The following table contains the maximum atomic spin moments of 6 crystals that contain sodium. None of the values are measured. They were obtained from calculations with MS2 in VASP 6.6.1. All structures had first been relaxed using PBEsol, and these calculations start from the relaxed geometries. Unlike the other columns, the mean atomic mass is not calculated but is fixed by the chemical formula.

| crystal | structure | mean atomic mass (u) | max. spin moment of an atom (μB) |
|---|---|---|---|
| NaCr2O4 | I4_1/amd | 27 | 2.4 |
| NaMo2O4 | I4_1/amd | 40 | 1.6 |
| K2NaCoF6 | F-43m | 27 | 3.2 |
| NaLiFe2Bi2 | P4mm | 93 | 2.2 |
| NaMnH3 | cubic perovskite | 16 | 4.0 |
| Na3CoF6 | Fm-3m | 24 | 3.2 |

Crystals with a higher mean atomic mass tend to have a smaller maximum atomic spin moment, although the relation is not strict. The comparison of NaLiFe2Bi2 with NaMo2O4 runs against this pattern. Although NaLiFe2Bi2 has a higher mean atomic mass (93 u versus 40 u), its maximum atomic spin moment of 2.2 μB is larger than that of NaMo2O4 (1.6 μB). The values of maximum atomic spin moment span the interval between NaMo2O4, at 1.6 μB, and NaMnH3, at 4.0 μB.